Computed change in volume per atom and distance to the site's neighbours for point defects in crystals that contain silver

The table below lists the change in volume per atom and distance to the site's neighbours of 11 point defects in crystals that contain silver, all calculated with PET-MAD-S 1.6 in UPET 0.3.1.

| crystal | crystal structure | defect | change in volume (%) | mean distance to neighbours (Å) |
|---|---|---|---|---|
| Ag3AsS4 | P-43m | Si-doped, cell of 32 atoms | -1.262 | 2.1385 |
| InAgS2 | I-42d | 12.5% Zn | -1.101 | 2.3928 |
| Li4ZnAg2Ge | R3m | Al-doped, cell of 32 atoms | 0.283 | 2.7048 |
| ZnAgPt2 | P4/mmm | Al-doped, cell of 32 atoms | -0.830 | 2.8171 |
| Al7AgPt5Ru2 | Cm | Si-doped, cell of 45 atoms | -0.470 | 2.8258 |
| Ag2Pt3 | C2/m | 25% Cd | 1.128 | 2.8573 |
| Ag3Hg | Cu3Au type | Ga-doped, cell of 32 atoms | -0.911 | 2.9042 |
| Al5Ag2 | R-3m | 20% Cd | 4.797 | 2.9644 |
| Mg3Ag13 | P4mm | In-doped, cell of 32 atoms | 0.973 | 2.9646 |
| Zr5AgSb3 | P6_3/mcm | 10% Hf | -0.321 | 3.2339 |
| Al5Cu2Ag5 | P3m1 | 6.67% Pb | 4.320 | 3.2706 |

A larger distance to the site's neighbours mostly comes with a larger change in volume per atom in this table, though not in every case. Exceptions exist. Take Ga-doped Ag3Hg: its distance to the site's neighbours, 2.9042 Å, is larger than that of Al-doped Li4ZnAg2Ge, 2.7048 Å. Yet its change in volume per atom, -0.911 %, is smaller than that of Al-doped Li4ZnAg2Ge, 0.283 %. The largest distance to the site's neighbours in the table belongs to Al5Cu2Ag5 with 6.67% Pb (3.2706 Å). The smallest distance to the site's neighbours belongs to Si-doped Ag3AsS4 (2.1385 Å). Zr5AgSb3 with 10% Hf and Al5Cu2Ag5 with 6.67% Pb have nearly the same distance to the site's neighbours (3.2339 Å and 3.2706 Å), but their change in volume per atom differs clearly: -0.321 % against 4.320 %.